### Table of minimum direct gap and formation energy: crystals of four elements

The table below lists the minimum direct gap and formation energy of 15 crystals of four elements, as calculated with r2SCAN in GPAW.

```
crystal,structure,minimum direct gap (eV),formation energy (eV/atom)
Al2BSbAs2,I-4m2,0.6,-0.0514
CuBiSeO,P4/nmm,0.6,-0.7170
Cs2LiBiCl6,Fm-3m,4.4,-1.8643
HfPtSn2Se8,C2/m,0.5,-0.6691
AlCuSeS,P-4,1.9,-0.8649
Sc2GeSnO7,Cm,4.4,-2.6897
Cu2ZnSnS4,I-4,0.5,-0.5968
LiScAg2Cl6,Fm-3m,2.3,-1.4311
BeCd2SeS2,P3m1,1.4,-0.7750
CaHfPb2O6,P4mm,2.2,-2.2574
Sc3AlIn3N7,Cm,1.8,-1.0220
MgBeHgS3,P3m1,1.7,-0.9260
Mg3Zn2CdTe6,P31m,1.9,-0.7998
LiCu2SbS4,I-42m,0.4,-0.5562
Cd5PbSe4S2,Cm,1.7,-0.7018
```

The formation energy ranges from -2.6897 eV/atom for Sc2GeSnO7 to -0.0514 eV/atom for Al2BSbAs2. Crystals with a larger minimum direct gap mostly have a lower formation energy. The tendency has exceptions. One is Al2BSbAs2, which has a larger minimum direct gap than HfPtSn2Se8 (0.6 eV against 0.5 eV) but a formation energy of -0.0514 eV/atom, higher than the -0.6691 eV/atom of HfPtSn2Se8. Averaged over the 3 crystals that contain oxygen, the formation energy is -1.8880 eV/atom. Over the remaining crystals it is -0.8549 eV/atom.